### Calculated maximum atomic spin moment and maximum gap near the Fermi level for point defects in crystals that contain zinc

This table gives calculated maximum atomic spin moment and maximum gap near the Fermi level of 6 point defects in crystals that contain zinc. The calculations were done with revTPSS in VASP. The crystal structures had been relaxed with PBE before these calculations.

<table>
<tr><th>crystal</th><th>crystal structure</th><th>defect</th><th>max. spin moment of an atom (μB)</th><th>max. gap near the Fermi level (eV)</th></tr>
<tr><td>LiZnN</td><td>half-Heusler</td><td>N interstitial, cell of 49 atoms</td><td>0.33</td><td>0.32</td></tr>
<tr><td>Mg3Zn2CdO6</td><td>Pm</td><td>Zn vacancy (site 2 of 2), cell of 23 atoms</td><td>0.41</td><td>1.21</td></tr>
<tr><td>Mg5Zn2O7</td><td>C2/m</td><td>Mg vacancy (site 3 of 3), cell of 41 atoms</td><td>0.18</td><td>2.97</td></tr>
<tr><td>MgZnO2</td><td>P3m1</td><td>16.7% N, +2.4% biaxial strain in the (0001) plane</td><td>0.46</td><td>0.91</td></tr>
<tr><td>Zn2SeS</td><td>P-4m2</td><td>Zn-on-S antisite, cell of 32 atoms</td><td>0.23</td><td>1.25</td></tr>
<tr><td>Mg3ZnO4</td><td>Pm-3m</td><td>Zn vacancy, cell of 31 atoms</td><td>0.13</td><td>2.86</td></tr>
</table>

The maximum gap near the Fermi level ranges from 0.32 eV for the N interstitial in LiZnN to 2.97 eV for the Mg vacancy in Mg5Zn2O7. In general, the maximum gap near the Fermi level decreases as the maximum atomic spin moment increases, though not in every case. The Zn vacancy in Mg3Zn2CdO6 and the N interstitial in LiZnN go against this. The Zn vacancy in Mg3Zn2CdO6 has the larger maximum atomic spin moment (0.41 μB against 0.33 μB), yet its maximum gap near the Fermi level, 1.21 eV, is larger than that of the N interstitial in LiZnN, 0.32 eV.